Entries: 11 crystals that contain antimony. For each, elastic constant C33, elastic constant C11 and elastic constant C44 as calculated with PBEsol (unnamed code).

| crystal | structure | C33 (GPa) | C11 (GPa) | C44 (GPa) |
|---|---|---|---|---|
| BaCd2Sb2 | P-3m1 | 64.00 | 78.7 | 9.08 |
| GaInSb2 | P3m1 | 96.42 | 78.0 | 19.46 |
| Nb2SbC | P6_3/mmc | 284.25 | 267.4 | 116.55 |
| In6SbAs5 | P3m1 | 98.18 | 89.6 | 21.90 |
| Al5SbAs3P | R3m | 137.40 | 126.5 | 32.81 |
| In2SbP | P3m1 | 98.71 | 85.7 | 21.12 |
| AlIn3Sb3As | R3m | 89.44 | 81.3 | 18.17 |
| Hf2InPt2Sb | I-42d | 221.72 | 223.8 | 74.76 |
| Al5Sb4As | R3m | 109.35 | 101.2 | 26.77 |
| Al2GaInSb4 | P-4m2 | 74.80 | 92.0 | 34.20 |
| Al3SbAs2 | P3m1 | 127.09 | 116.6 | 30.64 |

Range of elastic constant C11: from 78.0 GPa for GaInSb2 to 267.4 GPa for Nb2SbC. Where the elastic constant C44 is higher, the elastic constant C11 is mostly higher too. Counterexample: elastic constant C44 of Al2GaInSb4 is higher than that of Al3SbAs2 (34.20 GPa, 30.64 GPa), yet the elastic constant C11 of Al2GaInSb4 is lower (92.0 GPa, 116.6 GPa).